Computed minimum direct gap, surface energy and electron affinity, films with (11-20) faces

Listed below are 9 films with (11-20) faces with their minimum direct gap, surface energy and electron affinity. All values were calculated with LDA, using Quantum ESPRESSO 7.5.

| crystal | crystal structure | film | minimum direct gap (eV) | surface energy (J/m²) | electron affinity (eV) |
|---|---|---|---|---|---|
| LaYO3(11-20) | P-3m1 | 5.6 Å | 2.564 | 1.462 | 1.7 |
| K2ICl(11-20) | R-3m | 4.5 Å | 3.903 | 0.245 | 1.9 |
| NaCNO(11-20) | R3m | 6.9 Å | 4.630 | 0.295 | 1.9 |
| ScZnAlO4(11-20) | R3m | 4.8 Å | 2.993 | 1.595 | 3.1 |
| NaSnP(11-20) | P6_3mc | 3.8 Å | 0.723 | 0.602 | 3.3 |
| Zn5TeSe4(11-20) | R3m | 4.0 Å | 2.339 | 0.401 | 3.5 |
| AlGaInAs3(11-20) | P3m1 | 4.1 Å | 1.706 | 0.620 | 3.9 |
| GaInAsP(11-20) | R3m | 4.0 Å | 1.827 | 0.572 | 3.9 |
| InSb(11-20) | wurtzite | 6.8 Å | 0.989 | 0.484 | 4.5 |

- A larger electron affinity tends to go with a smaller minimum direct gap, though not in every case.
- GaInAsP(11-20) and NaSnP(11-20) are an exception. The electron affinity of GaInAsP(11-20), 3.9 eV, exceeds that of NaSnP(11-20), 3.3 eV, yet the minimum direct gap of GaInAsP(11-20) is larger: 1.827 eV against 0.723 eV.
- The smallest electron affinity is that of LaYO3(11-20), 1.7 eV. The largest is that of InSb(11-20), 4.5 eV.